I've put the minimum direct gaps of 8 crystals of space group P4/nmm into the table below. The figures come from r2SCAN+rVV10 calculations run in VASP. For the geometries, I used structures that had been relaxed with PBE beforehand. Just to be clear, the mean atomic masses are not computed results but are simply derived from the formulae.

```
crystal  minimum direct gap (eV)  mean atomic mass (u)
Bi2Te2O                      1.0                 137.8
BaCdSbF                      0.6                  97.6
BaMnSbF                      1.1                  83.3
SrIF                         4.9                  77.8
SrBrF                        5.8                  62.2
KMgSb                        1.7                  61.7
SrClF                        6.5                  47.4
NbPO5                        3.9                  29.1
```

The minimum direct gap ranges from 0.6 eV for BaCdSbF up to 6.5 eV for SrClF. On the whole, crystals with a larger minimum direct gap have a lower mean atomic mass, though not without exceptions.

SrIF has a larger minimum direct gap than KMgSb (4.9 eV against 1.7 eV), but its mean atomic mass, 77.8 u, is higher than that of KMgSb, 61.7 u. Replacing one element by the next one down its group lowers the minimum direct gap at each step: SrClF 6.5 eV, SrBrF 5.8 eV, SrIF 4.9 eV. If you take the 3 crystals that contain strontium, their mean minimum direct gap comes to 5.7 eV, against 1.7 eV for the remainder.